# Net spin moment per atom and formation energy of crystals of space group P-6

We calculated the net spin moment per atom and formation energy of 10 crystals of space group P-6 with PBE, running the calculations in VASP 6.6.1. The table gathers the results.

| crystal | net moment per atom (μB) | formation energy (eV/atom) |
|---|---|---|
| Zr2Co12P7 | 0.25 | −0.81 |
| Sc2Cr3Co9As7 | 0.19 | −0.36 |
| Li2Co12As3P4 | 0.18 | −0.51 |
| Sr2CuS3 | 0.16 | −1.10 |
| Ca2CuS3 | 0.16 | −1.08 |
| Ba2CuS3 | 0.16 | −1.10 |
| Lu2Co12Ge7 | 0.11 | −0.33 |
| V2Ni12P7 | 0.00 | −0.55 |
| La2Ni12As7 | 0.00 | −0.53 |
| Li5Ni9As7 | 0.00 | −0.48 |

A mean net spin moment per atom of 0.00 μB for the 3 crystals that contain nickel stands against 0.17 μB for all the others. Plotting formation energy against net spin moment per atom for these crystals would give no clear trend.